We calculated the volume per atom and band gap of 10 crystals that contain gallium. The method was PBE+D3(BJ). The program was GPAW 26.7.0. The results are collected in the table below. One column is different from the others. The mean atomic mass comes from the formula, not from the calculations.

| crystal | structure | volume per atom (Å³) | mean atomic mass (u) | band gap (eV) |
|---|---|---|---|---|
| AlGaS3 | Pmn2_1 | 22.23 | 38.58 | 1.38 |
| MgGa4CdO8 | F-43m | 11.28 | 38.83 | 2.20 |
| GaP | WC type | 17.20 | 50.35 | 0.00 |
| Al4GaAs5 | Imm2 | 22.89 | 55.23 | 1.44 |
| Ga3AsP2 | Imm2 | 21.45 | 57.67 | 1.22 |
| GaCuSeS | P-6m2 | 21.73 | 61.08 | 0.00 |
| Ba2GaAuCl8 | P4mm | 27.15 | 68.75 | 0.00 |
| Al2GaInSe6 | P-3m1 | 23.53 | 71.23 | 0.00 |
| GaAgTe2 | I-42d | 30.09 | 108.20 | 0.34 |
| GaTlTeSe | P-6m2 | 30.19 | 120.17 | 0.00 |

Which crystal has the largest volume per atom? The answer is GaTlTeSe, with 30.19 Å³. The smallest volume per atom is found for MgGa4CdO8, with 11.28 Å³. The volume per atom and the mean atomic mass tend to move together. Where the volume per atom is larger, the mean atomic mass is usually higher too. A few crystals may not follow this. Be careful with this trend. For AlGaS3, the volume per atom is 22.23 Å³ and the mean atomic mass is 38.58 u. For GaP, the volume per atom is 17.20 Å³ and the mean atomic mass is 50.35 u. Here the larger volume per atom comes with a mean atomic mass that is lower. Calculations like these cannot tell us whether every one of these crystals can be made. Some of them exist only on paper.